Calculated defect formation energy and gap between filled and empty levels for point defects in crystals that contain oxygen

For 16 point defects in crystals that contain oxygen, the defect formation energy and gap between filled and empty levels given below were calculated with PBE using VASP.

| crystal | crystal structure | defect | defect formation energy (eV) | gap between filled and empty levels (eV) |
|---|---|---|---|---|
| ZnSiO3 | C2/m | O vacancy (2-fold site), cell of 29 atoms | 5.80 | 2.684 |
| SnSiO4 | Cmmm | Sn-on-Si antisite, cell of 24 atoms | 3.24 | 2.017 |
| In4AsPO10 | P1 | O vacancy (site 5 of 10), cell of 31 atoms | 2.27 | 1.547 |
| ScInCu2O4 | P2/m | In-on-Sc antisite, cell of 32 atoms | 4.87 | 1.075 |
| WO3 | P-42_1m | W vacancy, cell of 31 atoms | 12.39 | 0.466 |
| LaTaO4 | P2_1/c | O vacancy (site 1 of 4), cell of 23 atoms | 6.06 | 0.463 |
| ZrTiO4 | Pmc2_1 | O vacancy (next to 2 Ti), cell of 23 atoms | 5.84 | 0.381 |
| ZrTi3O8 | P1 | O vacancy (site 8 of 8), cell of 23 atoms | 5.25 | 0.314 |
| SiO2 | P3_121 | Si vacancy, cell of 26 atoms | 15.85 | 0.269 |
| Mg2Zr3O8 | P6_3mc | Mg-on-Zr antisite, cell of 26 atoms | 6.80 | 0.265 |
| Ni3SO6 | R3 | Ni vacancy (site 2 of 3), cell of 39 atoms | 0.37 | 0.153 |
| LaScNb2O8 | I-4 | Cu interstitial, cell of 25 atoms | 4.30 | 0.055 |
| ZnCdO2 | Cm | Cd-on-Zn antisite (site 2 of 3), cell of 36 atoms | 0.90 | 0.024 |
| Li16Nb2N8O | R-3 | Li vacancy (next to 5 Li and 4 N), cell of 26 atoms | 2.62 | 0.000 |
| AlIn3O6 | R3 | Al vacancy, cell of 39 atoms | 12.15 | 0.000 |
| SiGeSn2O8 | Cmm2 | Li interstitial, cell of 25 atoms | −0.54 | 0.000 |

The defect formation energy and the gap between filled and empty levels vary here without a clear connection. The defect formation energy hardly separates the O vacancy in ZnSiO3 from the O vacancy in ZrTiO4 (5.80 eV and 5.84 eV), while the gap between filled and empty levels does: 2.684 eV for the O vacancy in ZnSiO3, 0.381 eV for the O vacancy in ZrTiO4. Each defect energy is for a neutral defect, with the pure elements as the source and sink of atoms.